This table collects minimum direct gap and volume per atom for 20 crystals that contain silver, each calculated with revTPSS in VASP.

<table>
<tr><th>crystal</th><th>minimum direct gap (eV)</th><th>volume per atom (Å³)</th></tr>
<tr><td>Cs2YAgI6 (Fm-3m)</td><td>2.94</td><td>43.881</td></tr>
<tr><td>Cs2InAgBr6 (Fm-3m)</td><td>0.34</td><td>33.907</td></tr>
<tr><td>Cs2AgAsBr6 (Fm-3m)</td><td>1.94</td><td>32.932</td></tr>
<tr><td>Cs2YAgCl6 (Fm-3m)</td><td>4.31</td><td>31.059</td></tr>
<tr><td>AlAgTe2 (I-42d)</td><td>1.39</td><td>30.459</td></tr>
<tr><td>Ag3P (ReO3 type)</td><td>1.19</td><td>26.772</td></tr>
<tr><td>AlAgSe2 (I-42d)</td><td>1.41</td><td>24.578</td></tr>
<tr><td>LiAgB2Te4 (I-4)</td><td>1.32</td><td>23.419</td></tr>
<tr><td>AlAgS2 (I-42d)</td><td>2.08</td><td>21.239</td></tr>
<tr><td>Cs2YAgF6 (Fm-3m)</td><td>3.60</td><td>19.936</td></tr>
<tr><td>LuAgS2 (R-3m)</td><td>2.10</td><td>18.987</td></tr>
<tr><td>AgBiO2 (R-3m)</td><td>2.01</td><td>18.380</td></tr>
<tr><td>LiAgB2Se4 (I-4)</td><td>2.11</td><td>18.273</td></tr>
<tr><td>LiAgSe (P4/nmm)</td><td>0.86</td><td>17.505</td></tr>
<tr><td>LiAgB2S4 (I-4)</td><td>2.53</td><td>15.370</td></tr>
<tr><td>Cs2AlAgH6 (Fm-3m)</td><td>0.68</td><td>14.515</td></tr>
<tr><td>VAg3O4 (C2/c)</td><td>1.11</td><td>14.173</td></tr>
<tr><td>AgHF2 (R-3m)</td><td>1.67</td><td>14.168</td></tr>
<tr><td>ScAgO2 (P6_3/mmc)</td><td>2.69</td><td>13.956</td></tr>
<tr><td>LiAgB2O4 (I-4)</td><td>3.30</td><td>8.555</td></tr>
</table>

- At the top of the range in minimum direct gap stands Cs2YAgCl6 with 4.31 eV. At the bottom stands Cs2InAgBr6 with 0.34 eV.
- No clear trend links minimum direct gap to volume per atom in this set.
- Averaged over the 3 crystals that contain yttrium, the minimum direct gap is 3.62 eV. The remaining crystals average 1.69 eV.